**Crystals that contain selenium: band gap, density and mean nearest-neighbour distance**

Below are band gap, density and mean nearest-neighbour distance of 11 crystals that contain selenium. All values come from optB88-vdW calculations in SIESTA.

| crystal | structure | band gap (eV) | density (g/cm³) | mean nearest-neighbour distance (Å) |
|---|---|---|---|---|
| K6SeS2 | I4/mmm | 2.2 | 2.01 | 3.220 |
| Sn2SeS | R-3m | 0.0 | 5.31 | 2.988 |
| GeSb2Se4 | R3m | 0.4 | 5.45 | 2.833 |
| Hg6Se5S | R3 | 0.0 | 7.53 | 2.651 |
| W3Te2Se4 | P3m1 | 0.0 | 8.90 | 2.637 |
| Hg2GeSe4 | I-4 | 0.3 | 6.66 | 2.539 |
| W2Se3S | P3m1 | 0.9 | 8.51 | 2.534 |
| Mg2GeSe4 | I-4 | 1.3 | 3.84 | 2.499 |
| Ti3ReSe3S5 | P3m1 | 0.0 | 4.97 | 2.489 |
| Co2SeSO | P-6m2 | 0.0 | 5.95 | 2.205 |
| Se2C | Pa-3 | 2.4 | 3.17 | 1.735 |

Across these crystals, the mean nearest-neighbour distance gives no clear indication of the band gap. Mg2GeSe4 and Ti3ReSe3S5 have nearly the same mean nearest-neighbour distance (2.499 Å and 2.489 Å) but clearly different band gap (1.3 eV and 0.0 eV). The mean nearest-neighbour distance is largest for K6SeS2, at 3.220 Å, and smallest for Se2C, at 1.735 Å.